For this numerical experiment the mean nearest-neighbour distance, density and minimum direct gap of 7 crystals of space group Pmn2_1 that contain nitrogen were calculated with r2SCAN, using the unnamed plane-wave code, and the results are collected in the following table. No calculation was needed for the mean atomic mass, which is obtained directly from the chemical formula.

| crystal | mean atomic mass (u) | mean nearest-neighbour distance (Å) | density (g/cm³) | minimum direct gap (eV) |
|---|---|---|---|---|
| GaAlN2 | 31.18 | 1.8992 | 4.8 | 3.5 |
| SiCN2 | 17.03 | 1.5368 | 3.2 | 2.7 |
| ScInN2 | 46.95 | 2.1125 | 5.2 | 1.9 |
| InAlN2 | 42.45 | 1.9457 | 5.5 | 1.5 |
| B2PN | 16.65 | 1.6808 | 3.2 | 1.0 |
| Al2PN | 24.74 | 2.0174 | 2.8 | 0.7 |
| GaInN2 | 53.14 | 1.9910 | 6.6 | 0.7 |

Of all the crystals listed, GaInN2 shows the highest density (6.6 g/cm³) and Al2PN the lowest (2.8 g/cm³). Crystals with a higher mean atomic mass tend to have a higher density as well, although the trend is not strict. An exception to the trend appears when Al2PN is compared with B2PN. The mean atomic mass of Al2PN, 24.74 u, is higher than that of B2PN, 16.65 u, and still its density is lower, 2.8 g/cm³ against 3.2 g/cm³. Although its atoms are heavier, Al2PN is the less dense of the two, because they take up more room: the volume per atom is 14.7 Å³, against 8.7 Å³ for B2PN. As density is the mean atomic mass divided by the volume per atom, the larger volume accounts for the result.